# Crystals that contain carbon: calculated Fermi velocity and density of states near the Fermi level

We calculated Fermi velocity and density of states near the Fermi level for 6 crystals that contain carbon. The method was revPBE, and the program was FLEUR MaX-R8.1. Before these calculations, the structures had been relaxed with r2SCAN. No calculation was needed for the mean atomic mass. The formula gives it.

| crystal | structure | mean atomic mass (u) | mean Fermi velocity (×10⁵ m/s) | DOS within 0.2 eV of the Fermi level (states/eV per atom) |
|---|---|---|---|---|
| HfTiAsC | P3m1 | 78 | 2.646 | 0.73 |
| HfTiPC | P3m1 | 67 | 2.923 | 0.59 |
| TaVC2 | R-3m | 64 | 4.828 | 0.42 |
| HfTiCN | P3m1 | 63 | 4.112 | 0.39 |
| TiTaC2 | R-3m | 63 | 6.711 | 0.30 |
| ZrTaC2 | R-3m | 74 | 7.236 | 0.29 |

Sorting by the Fermi velocity roughly sorts the crystals by the density of states near the Fermi level in reverse. The tendency does not hold for TaVC2 and HfTiCN. TaVC2 has a higher Fermi velocity (4.828 ×10⁵ m/s vs. 4.112 ×10⁵ m/s). Its density of states near the Fermi level is nonetheless higher (0.42 states/eV per atom vs. 0.39 states/eV per atom). The highest density of states near the Fermi level belongs to HfTiAsC. The lowest belongs to ZrTaC2.